### Calculated Debye temperature and band gap of crystals of four elements

For 12 crystals of four elements, the Debye temperature and band gap were calculated with PBEsol using CP2K. The results are given in the table.

```
crystal     structure  elastic Debye temperature (K)  band gap (eV)
La2NbCrGe6      P-3m1                          374.9            0.0
Ba2TiRuO6       Fm-3m                          564.2            0.0
SnPb3TeSe3         Cm                          189.3            0.0
Cd2HgSeS2        Imm2                          184.6            0.2
AlGaAg2Te4        I-4                          187.7            0.5
ZrHfSe2O2        Pmm2                          353.9            0.5
LiAlCd2Se4      I-42m                          211.2            1.5
Ca2SiGeO6       Fm-3m                          835.5            1.6
Li2AlInTe4        I-4                          167.7            1.7
CsKIBr           P4mm                          109.8            3.8
K2SrC2O6         R-3m                          357.1            3.9
Sr2HfGeO6       Fm-3m                          564.2            4.2
```

The band gap and the Debye temperature show no systematic relation here. A mean Debye temperature of 591.5 K is found for the 3 crystals that contain germanium, and one of 258.4 K for the rest. Of the crystals in the table, Ca2SiGeO6 has the highest Debye temperature (835.5 K) and CsKIBr the lowest Debye temperature (109.8 K).